Using VASP 6.6.1 at the r2SCAN level, the band gaps were worked out for 9 crystals of space group C2/m, as the table shows. Before these calculations, the crystal structures had been relaxed with PBE. Unlike the other columns, the mean atomic mass required no calculation beyond the formula.

| crystal | band gap (eV) | mean atomic mass (u) |
|---|---|---|
| AlGaS3 | 2.0 | 38.58 |
| SiGeSn2O8 | 1.8 | 38.84 |
| AlGaCu2O4 | 1.6 | 35.97 |
| Y3InN4 | 1.5 | 54.70 |
| Ba2SnPbO6 | 0.5 | 69.66 |
| HfTaMoC3 | 0.0 | 81.90 |
| La2AlRuO6 | 0.0 | 50.19 |
| Mn4AlGaP4 | 0.0 | 44.04 |
| Pd3Sb2Se2 | 0.0 | 102.96 |

The mean atomic mass and the band gap tended to move in opposite directions in this table. Not every pair followed this tendency. Ba2SnPbO6 had the higher mean atomic mass (69.66 u against 44.04 u for Mn4AlGaP4), yet its band gap was larger: 0.5 eV against 0.0 eV.